For 8 crystals that contain titanium, mean nearest-neighbour distance and Fermi velocity were calculated with revPBE in Quantum ESPRESSO. The table sums up what came out. The average atomic mass needs no calculation of this kind, since the formula fixes it.

\begin{tabular}{lrrrr}
\hline
crystal & structure & mean nearest-neighbour distance (Å) & mean Fermi velocity (×10⁵ m/s) & mean atomic mass (u) \\
\hline
TiNbCN & P3m1 & 2.2064 & 3.2 & 41.70 \\
TiAl & R-3m & 2.8796 & 2.8 & 37.42 \\
TiNbCu2 & Pmmm & 2.7106 & 3.7 & 66.97 \\
TiTaCu2 & Pmmm & 2.7334 & 3.7 & 88.98 \\
TiCu2Mo & Pmmm & 2.6247 & 3.4 & 67.73 \\
TiRh & R-3m & 2.6609 & 4.4 & 75.39 \\
TiRu & CsCl type & 2.6798 & 6.2 & 74.47 \\
TiRh & WC type & 2.6644 & 2.5 & 75.39 \\
\hline
\end{tabular}

Knowing the Fermi velocity of a crystal here tells you little about its mean nearest-neighbour distance. The largest mean nearest-neighbour distance in the table belongs to TiAl, at 2.8796 Å, and the smallest to TiNbCN, at 2.2064 Å.